Debye temperature, maximum zone-centre phonon frequency without LO shift, Young's modulus and Poisson's ratio for a set of crystals of space group Pm

Calculations with MACE-MPA-0 in MACE were performed for 9 crystals of space group Pm, and the resulting Debye temperature, maximum zone-centre phonon frequency without LO shift, Young's modulus and Poisson's ratio are collected in the table below.

| crystal | elastic Debye temperature (K) | max. phonon at Γ, no LO shift (cm⁻¹) | Young's modulus (GPa) | Poisson's ratio |
|---|---|---|---|---|
| TiSi2GeO8 | 914.2 | 879.81 | 381.5 | 0.227 |
| Ga5In3N8 | 471.1 | 642.26 | 181.1 | 0.263 |
| NaLiHf4Bi2O12 | 419.1 | 752.38 | 193.0 | 0.266 |
| MgBe3O4 | 914.4 | 858.72 | 229.9 | 0.279 |
| CdSiH2O4 | 581.9 | 2894.15 | 164.8 | 0.281 |
| MnFe4Ni3Pt2 | 389.3 | 253.07 | 214.3 | 0.304 |
| Mg3Zn5Se8 | 253.5 | 290.21 | 55.8 | 0.320 |
| Ga4Te2SeS | 187.2 | 304.36 | 36.3 | 0.320 |
| TiNi2PdGe4 | 278.9 | 258.55 | 88.8 | 0.369 |

The lowest maximum zone-centre phonon frequency without LO shift is obtained for MnFe4Ni3Pt2, with 253.07 cm⁻¹, and the highest for CdSiH2O4, with 2894.15 cm⁻¹. As a rule, the crystals with the higher Debye temperature are also those with the higher maximum zone-centre phonon frequency without LO shift. MnFe4Ni3Pt2 and Ga4Te2SeS run against this tendency. Although MnFe4Ni3Pt2 has the higher Debye temperature (389.3 K, compared with 187.2 K for Ga4Te2SeS), its maximum zone-centre phonon frequency without LO shift of 253.07 cm⁻¹ is lower than the 304.36 cm⁻¹ of Ga4Te2SeS. Averaged over the 4 crystals that contain oxygen, the maximum zone-centre phonon frequency without LO shift is 1346.27 cm⁻¹, and averaged over the others, 349.69 cm⁻¹.